Logged here are 8 films with (001) faces with their surface energy and band gap, computed at the AM05 level using SIESTA 5.4.2.

| crystal | crystal structure | film | surface energy (J/m²) | band gap (eV) |
|---|---|---|---|---|
| NiCu2Sn(001) | Cmcm | 4.3 Å | 1.5 | 0.00 |
| AgAsO2(001) | C2 | 6.3 Å | 0.3 | 2.36 |
| Hf3C2N(001) | I4/mmm | 13.7 Å | 2.0 | 0.00 |
| CaBi2(001) | Cmcm | 9.1 Å | 0.6 | 0.00 |
| MgS(001) | rock salt | 10.4 Å | 0.5 | 2.81 |
| Al2CuAg2(001) | Immm | 13.6 Å | 1.5 | 0.00 |
| RbReO4(001) | I4_1/a | 9.7 Å | 0.1 | 4.24 |
| YNbO4(001) | P2/c | 5.3 Å | 0.9 | 4.03 |

Taken across the table, the crystals with the higher surface energy mostly show the smaller band gap. Compare YNbO4(001) and AgAsO2(001). Although YNbO4(001) has the higher surface energy (0.9 J/m², with 0.3 J/m² for AgAsO2(001)), its band gap is larger, at 4.03 eV against 2.36 eV. The 3 crystals that contain oxygen have a mean surface energy of 0.4 J/m², against 1.2 J/m² for the others. The surface energy is highest for Hf3C2N(001) (2.0 J/m²) and lowest for RbReO4(001) (0.1 J/m²).